8 crystals that contain hafnium with their net spin moments per atom, calculated with PBEsol in Quantum ESPRESSO. The mean atomic mass is not calculated but taken from the formula.

\begin{tabular}{lrrr}
\hline
crystal & structure & mean atomic mass (u) & net moment per atom (μB) \\
\hline
HfCoNiSi2 & P4\_2/mmc & 70 & 0.06 \\
Zr2HfVO8 & P-4m2 & 45 & 0.08 \\
Hf2TiNbO8 & I-42m & 52 & 0.08 \\
HfVO4 & P-4m2 & 49 & 0.17 \\
HfNbV2O8 & P2 & 42 & 0.25 \\
HfTi3Mn4 & Fmmm & 68 & 0.35 \\
Hf2CrN3 & Immm & 75 & 0.36 \\
HfCrAgS4 & P2/m & 67 & 0.43 \\
\hline
\end{tabular}

In this table, net spin moment per atom does not follow mean atomic mass in any clear way. The 4 crystals that contain oxygen have a mean net spin moment per atom of 0.15 μB, the others 0.30 μB. Net spin moment per atom is largest for HfCrAgS4 (0.43 μB) and smallest for HfCoNiSi2 (0.06 μB). Not all crystals listed here are necessarily possible to make. Some exist only on paper, and calculations like these do not settle the question.